Density, formation energy and volume per atom in crystals that contain titanium

This entry lists 6 crystals that contain titanium together with their density, formation energy and volume per atom, which I obtained from MACE-MPA-0 calculations in MACE 0.3.16. I did not calculate the mean atomic mass. It comes from the chemical formula alone.

| crystal | density (g/cm³) | formation energy (eV/atom) | volume per atom (Å³) | mean atomic mass (u) |
|---|---|---|---|---|
| Zr2HfTiO8 (P-42m) | 6.637 | -3.4604 | 11.19 | 45 |
| HfTiNbGeO8 (P222) | 6.924 | -2.8023 | 10.39 | 43 |
| Hf3Ti2N5 (R-3m) | 10.696 | -1.7890 | 10.89 | 70 |
| TiTaNb2Re4 (P2/m) | 15.041 | -0.2124 | 16.00 | 145 |
| Ti2Co (antifluorite) | 5.396 | -0.0633 | 15.87 | 52 |
| TiNb3Ru8 (P-4m2) | 10.133 | -0.0579 | 15.50 | 95 |

The highest formation energy here belongs to TiNb3Ru8, at -0.0579 eV/atom. At the other end is Zr2HfTiO8, with -3.4604 eV/atom. As a rule, a higher mean atomic mass goes with a higher formation energy in this table. Zr2HfTiO8 does not fit this: its mean atomic mass is higher than that of HfTiNbGeO8 (45 u against 43 u), yet its formation energy is lower (-3.4604 eV/atom against -2.8023 eV/atom). I get a mean formation energy of -2.6839 eV/atom for the 3 crystals that contain hafnium and -0.1112 eV/atom for the remaining ones.